Crystals of four elements compared by electronic permittivity and density

Using VASP 6.6.1 at the PBE level, we computed the electronic permittivity and density of 9 crystals of four elements. The table collects these results. The mean atomic mass is included for comparison. It is taken from the formula and does not depend on the calculations.

<table>
<tr><th>crystal</th><th>electronic relative permittivity</th><th>mean atomic mass (u)</th><th>density (g/cm³)</th></tr>
<tr><td>RbNa2BO3 (Pmmn)</td><td>2.60</td><td>27.18</td><td>3.15</td></tr>
<tr><td>SrZr2PbO6 (P4mm)</td><td>5.28</td><td>57.33</td><td>6.42</td></tr>
<tr><td>MgZn2GeO4 (P3m1)</td><td>5.29</td><td>36.46</td><td>4.54</td></tr>
<tr><td>Mg2ScTaO6 (Pmm2)</td><td>3.69</td><td>37.05</td><td>4.36</td></tr>
<tr><td>Sr2ZrTiO6 (Pmm2)</td><td>4.94</td><td>41.03</td><td>5.08</td></tr>
<tr><td>Sr2H3NO6 (P-62m)</td><td>2.80</td><td>24.02</td><td>3.42</td></tr>
<tr><td>TiGe2SnO6 (P4/mmm)</td><td>8.33</td><td>40.78</td><td>5.39</td></tr>
<tr><td>Ba2H3NO6 (P-62m)</td><td>2.84</td><td>32.31</td><td>3.87</td></tr>
<tr><td>ZrHf2TiO8 (P2)</td><td>4.74</td><td>52.01</td><td>6.33</td></tr>
</table>

No crystal in the table exceeds TiGe2SnO6 in electronic permittivity (8.33), and none falls below RbNa2BO3 (2.60). In most cases, the crystal with the higher density also has the higher electronic permittivity. The tendency does not hold for ZrHf2TiO8 and MgZn2GeO4. The density of ZrHf2TiO8 is higher, 6.33 g/cm³ against 4.54 g/cm³, but its electronic permittivity, 4.74, is lower than that of MgZn2GeO4, 5.29. Among the crystals that contain titanium, 3 in number, the electronic permittivity averages 6.00. The other crystals average 3.75.